# Shear modulus and density of crystals that contain aluminium

Calculated values of shear modulus and density are reported here for 9 crystals that contain aluminium. They were obtained with UPET 0.3.1 at the PET-OMat-S level. Unlike the other columns, the mean atomic mass is obtained from the formula alone and not from the calculations.

<table>
<tr><th>crystal</th><th>structure</th><th>shear modulus (GPa)</th><th>mean atomic mass (u)</th><th>density (g/cm³)</th></tr>
<tr><td>ScAlBr2Cl4</td><td>P-1</td><td>22.00</td><td>46.69</td><td>3.1</td></tr>
<tr><td>Al4SbAsP2</td><td>I-4</td><td>38.63</td><td>45.82</td><td>3.2</td></tr>
<tr><td>AlGa2In2As2P3</td><td>Cm</td><td>36.22</td><td>63.88</td><td>4.4</td></tr>
<tr><td>Al10WMo</td><td>P321</td><td>100.87</td><td>45.80</td><td>4.9</td></tr>
<tr><td>Al3NiCuRh</td><td>P4mm</td><td>70.21</td><td>51.02</td><td>6.5</td></tr>
<tr><td>Al2NiPt</td><td>Heusler</td><td>42.49</td><td>76.93</td><td>9.5</td></tr>
<tr><td>Al8Pt5Ru3</td><td>Pm-3m</td><td>59.90</td><td>93.40</td><td>11.0</td></tr>
<tr><td>Al4NiPtIr2</td><td>Pm</td><td>76.04</td><td>93.27</td><td>11.1</td></tr>
<tr><td>TaAlRu2</td><td>Heusler</td><td>121.49</td><td>102.52</td><td>11.5</td></tr>
</table>

As a rule, though not in every case, the shear modulus is higher for crystals whose density is higher. A comparison of Al8Pt5Ru3 and Al10WMo runs against this tendency. Al8Pt5Ru3 has the higher density of the two (11.0 g/cm³ against 4.9 g/cm³), while its shear modulus (59.90 GPa) is lower than that of Al10WMo (100.87 GPa). The values of shear modulus span the interval between 22.00 GPa, for ScAlBr2Cl4, and 121.49 GPa, for TaAlRu2.